**Density of states near the Fermi level and Fermi velocity of crystals of two elements**

Listed are 14 crystals of two elements with their density of states near the Fermi level and Fermi velocity, as calculated with WC in SIESTA. Before these calculations, the structures were relaxed with PBEsol. The mean atomic mass follows directly from the composition and is not a result of the calculations.

```
crystal  structure  DOS within 0.2 eV of the Fermi level (states/eV per atom)  mean atomic mass (u)  mean Fermi velocity (×10⁵ m/s)
Cu2Ru         Immm                                                        1.0                  76.1                           3.691
Co2Pd       P4/mmm                                                        1.8                  74.8                           2.305
Co3Pd         Imm2                                                        0.9                  70.8                           3.371
Ni3Pd         Imm2                                                        1.9                  70.6                           1.940
Mn3Pd         Imm2                                                        1.3                  67.8                           2.506
CoCu        P4/nmm                                                        0.9                  61.2                           3.119
Ni3Cu         Cmmm                                                        1.3                  59.9                           2.321
FeNi        P4/mmm                                                        0.6                  57.3                           4.711
MoN        WC type                                                        0.5                  55.0                           6.405
NiP           Cmcm                                                        0.4                  44.8                           6.585
AlNi          Cmcm                                                        0.4                  42.8                           6.152
TiSi          Cmmm                                                        0.5                  38.0                           4.380
Al3Cu       I4/mmm                                                        0.3                  36.1                          12.786
Al3Ni         C2/m                                                        0.5                  34.9                           6.601
```

A higher Fermi velocity tends to go with a lower density of states near the Fermi level. Al3Ni departs from this: its Fermi velocity is higher than that of AlNi (6.601 ×10⁵ m/s against 6.152 ×10⁵ m/s), yet its density of states near the Fermi level is higher (0.5 states/eV per atom against 0.4 states/eV per atom).